**Table: effective electron mass and minimum direct gap for crystals that contain oxygen**

Here are the calculated effective electron mass and minimum direct gap for 16 crystals that contain oxygen, obtained with PBEsol+D3 in SIESTA. Structure relaxation was done earlier, with PBE.

```
crystal,electron mass (mₑ),minimum direct gap (eV)
SnO2 (Pa-3),0.1,0.492
MgZn3Cd2O6 (C222),0.1,0.568
MgIn4CdO8 (F-43m),0.2,1.262
MgGa4CdO8 (F-43m),0.2,2.087
Mg2ZnCdO4 (P3m1),0.2,0.721
AlGa3O6 (Cm),0.3,2.334
BaSrIn2O5 (Cc),0.3,1.004
Mg4Zn3O7 (R3m),0.3,2.260
Mg3CdO4 (P3m1),0.3,1.095
MgAl4CdO8 (F-43m),0.3,3.428
MgSiO3 (R32),0.4,4.968
LiBiO3 (R-3c),0.4,0.456
SrCO3 (Pnma),0.6,4.520
Si3Ge2O10 (C2),0.9,4.567
CaCO3 (Pnma),1.3,4.579
MgCO3 (Pnma),1.8,4.422
```

- The minimum direct gap is largest for MgSiO3 (4.968 eV) and smallest for LiBiO3 (0.456 eV).
- On the whole, the effective electron mass is larger where the minimum direct gap is larger.
- Not every pair follows the tendency. MgGa4CdO8 has a larger minimum direct gap than LiBiO3 (2.087 eV against 0.456 eV), yet its effective electron mass of 0.2 mₑ is smaller than the 0.4 mₑ of LiBiO3.
- Likewise, the minimum direct gap of MgSiO3 is larger than that of MgCO3 (4.968 eV and 4.422 eV), yet its effective electron mass is smaller, with 0.4 mₑ for MgSiO3 and 1.8 mₑ for MgCO3.
- Along MgCO3 4.422 eV, CaCO3 4.579 eV, SrCO3 4.520 eV, where only one element moves down a group, the minimum direct gap does not change in one direction.
- Averaged over the 3 crystals that contain carbon, the minimum direct gap is 4.507 eV, against 1.942 eV for the rest.
- With minimum direct gaps of 4.520 eV and 4.579 eV, SrCO3 and CaCO3 are close in minimum direct gap, yet their effective electron masses of 0.6 mₑ and 1.3 mₑ are not.